Calculated density and density of states near the Fermi level for crystals that contain zinc

Here we have 13 crystals that contain zinc, and for each of them the density and density of states near the Fermi level as calculated with PBEsol. The calculations were run in CP2K.

```
crystal	structure	density (g/cm³)	DOS within 0.2 eV of the Fermi level (states/eV per atom)
Mg2ZnAs2	I4/mmm	3.724	0.203
ZnCuS2	Pmc2_1	4.416	0.595
Zn3P2	P-3m1	5.244	0.205
Sr2ZnPt	R3m	5.591	0.565
ZnCuTe2	Pmc2_1	6.008	0.529
Mg2ZnHgO4	P4/mmm	6.906	0.106
ZnIn	CsCl type	7.286	0.403
Ti4ZnPt	C2/m	8.002	0.870
ZnNi3C	Pm-3m	8.099	0.824
ZnAg	CsCl type	9.444	0.240
Zn2PdPt	Cmcm	12.864	0.193
ZnAu	CsCl type	14.217	0.234
ZnPt	CsCl type	15.380	0.465
```

No crystal in the table exceeds ZnPt in density, which reaches 15.380 g/cm³ there, and none falls below Mg2ZnAs2, at 3.724 g/cm³. The density and the density of states near the Fermi level do not appear to be connected in any evident way here.